The table covers 9 cadmium interstitials. Its columns give the maximum shift of a host atom and defect formation energy, as calculated with PET-MAD-S 1.6 in UPET.

| crystal | crystal structure | defect | max. shift of a host atom (Å) | defect formation energy (eV) |
|---|---|---|---|---|
| CdHgSeS | R3m | Cd interstitial, cell of 29 atoms | 1.201 | 1.2 |
| CdTe | zinc blende | Cd interstitial, cell of 33 atoms | 0.176 | 2.8 |
| CdHg3Se4 | P-42m | Cd interstitial, −0.5% biaxial strain in the (001) plane, cell of 33 atoms | 3.227 | 0.6 |
| Mg5ZnCdSe7 | Imm2 | Cd interstitial, cell of 29 atoms | 3.247 | 2.0 |
| CdAuSb | half-Heusler | Cd interstitial, cell of 25 atoms | 0.131 | 1.6 |
| Cd2AsP3 | C2 | Cd interstitial, cell of 25 atoms | 0.204 | 0.9 |
| CdZnS2 | R3m | Cd interstitial, cell of 29 atoms | 2.840 | 2.8 |
| Cd2SeS | P3m1 | Cd interstitial, cell of 37 atoms | 0.168 | 1.8 |
| Sc6InCd | P-6m2 | Cd interstitial, cell of 25 atoms | 1.681 | 2.2 |

The Cd interstitial in Mg5ZnCdSe7 has the largest maximum shift of a host atom in the table (3.247 Å). The smallest belongs to the Cd interstitial in CdAuSb (0.131 Å). In this table, the maximum shift of a host atom and the defect formation energy show no clear relation. With a maximum shift of a host atom of 3.227 Å, the Cd interstitial in CdHg3Se4 is close to the Cd interstitial in Mg5ZnCdSe7 at 3.247 Å. Yet the defect formation energy of the Cd interstitial in CdHg3Se4 is 0.6 eV, against 2.0 eV for the Cd interstitial in Mg5ZnCdSe7. Only neutral defects are considered. The pure elements serve as the source and sink of the exchanged atoms.